A look at transverse speed of sound, estimated Vickers hardness, band gap and minimum optical phonon frequency in crystals of four elements

None of the values below were measured. The transverse speed of sound, estimated Vickers hardness, band gap and minimum optical phonon frequency of these 11 crystals of four elements were calculated with PBEsol in VASP 6.6.1.

```
crystal      structure  transverse speed of sound (km/s)  estimated Vickers hardness (GPa)  band gap (eV)  min. optical phonon at Γ (cm⁻¹)
Al2GaB3N6         P3m1                               5.9                             21.26          3.432                           103.79
Al4GaAsP4           Cm                               3.9                              6.87          1.353                            87.61
Al3Ga2As3P2         Cm                               3.4                              6.61          1.341                            82.76
Al2BAs2P         I-4m2                               3.9                              8.10          0.640                           102.72
Ga2In3AsP4        Imm2                               2.8                              5.59          0.515                            49.96
AlGa2InAs4       P-42m                               2.7                              5.54          0.428                            57.60
Ga2InB2P5        I-4m2                               3.9                              9.56          0.364                            66.63
Ga2InB2As5       I-4m2                               3.0                              7.66          0.220                            46.68
InBAsP             R3m                               3.0                              6.84          0.000                            69.06
Ga4Sb2AsP         P3m1                               2.6                              5.17          0.000                            33.45
Ga5InSb3As3         Cm                               2.4                              4.83          0.000                            34.85
```

Al2GaB3N6 tops the list for estimated Vickers hardness with 21.26 GPa, while Ga5InSb3As3 comes last with 4.83 GPa. By and large, the higher the estimated Vickers hardness, the higher the transverse speed of sound. The tendency has exceptions, among them Ga2InB2As5 and Al3Ga2As3P2. Although the estimated Vickers hardness of Ga2InB2As5 is higher, at 7.66 GPa against 6.61 GPa, its transverse speed of sound is lower: 3.0 km/s against 3.4 km/s.

Whether all of these crystals can be made is a question such calculations do not answer, and a few exist only on paper.